For 7 films with (001) faces, we collect here the net spin moment per atom and mean nearest-neighbour distance as calculated with WC using SIESTA 5.4.2.

\begin{tabular}{lrrrr}
\hline
crystal & crystal structure & film & net moment per atom (μB) & mean nearest-neighbour distance (Å) \\
\hline
VO2(001) & P4\_2/mnm & 7.0 Å & 0.198 & 1.82 \\
NiCu(001) & P4/nmm & 7.0 Å & 0.208 & 2.45 \\
ZrTiAg(001) & – & 12 Å, Ti at the surface & 0.625 & 2.86 \\
NiCu3Pt(001) & – & 13 Å, Ni at the surface & 0.147 & 2.46 \\
CrO2(001) & P4\_2/mnm & 5.8 Å & 0.667 & 1.76 \\
Mg3Ni2O5(001) & – & 10 Å, Ni at the surface & 0.350 & 2.07 \\
FeCo(001) & Cmme & 7.9 Å & 2.226 & 2.38 \\
\hline
\end{tabular}

At one end of the range sits ZrTiAg(001), with a mean nearest-neighbour distance of 2.86 Å. At the other end is CrO2(001), with 1.76 Å. No obvious connection between the net spin moment per atom and the mean nearest-neighbour distance emerges from these values.